Volume per atom and band gap of crystals of space group Fd-3m that contain oxygen

What follows is a table of 11 crystals of space group Fd-3m that contain oxygen with their volume per atom and band gap. None of the values is measured. All were calculated at the PBEsol level using VASP.

| crystal | volume per atom (Å³) | band gap (eV) |
|---|---|---|
| RbGaO2 | 18.20 | 2.577 |
| SiO2 | 17.14 | 5.474 |
| KAlO2 | 16.06 | 2.868 |
| AlTlO2 | 16.01 | 2.173 |
| Os2Bi2O7 | 12.56 | 0.000 |
| Ge2Bi2O7 | 11.96 | 2.277 |
| Nd2V2O7 | 11.72 | 0.000 |
| Y2Mn2O7 | 10.88 | 1.148 |
| MnO2 | 10.75 | 0.321 |
| Mn2Cd2O7 | 10.62 | 0.000 |
| Si2Sb2O7 | 10.46 | 1.930 |

As a rule, though not a strict one, the crystals with a larger band gap are also those with a larger volume per atom. The tendency does not always hold. For Si2Sb2O7 the band gap is 1.930 eV, for Os2Bi2O7 it is 0.000 eV. The volume per atom of Si2Sb2O7 is 10.46 Å³, which is smaller than the 12.56 Å³ of Os2Bi2O7. Among the crystals, 3 contain manganese. Their mean volume per atom is 10.75 Å³, whereas that of the others is 14.26 Å³. The volume per atom spans from 10.46 Å³ for Si2Sb2O7 up to 18.20 Å³ for RbGaO2.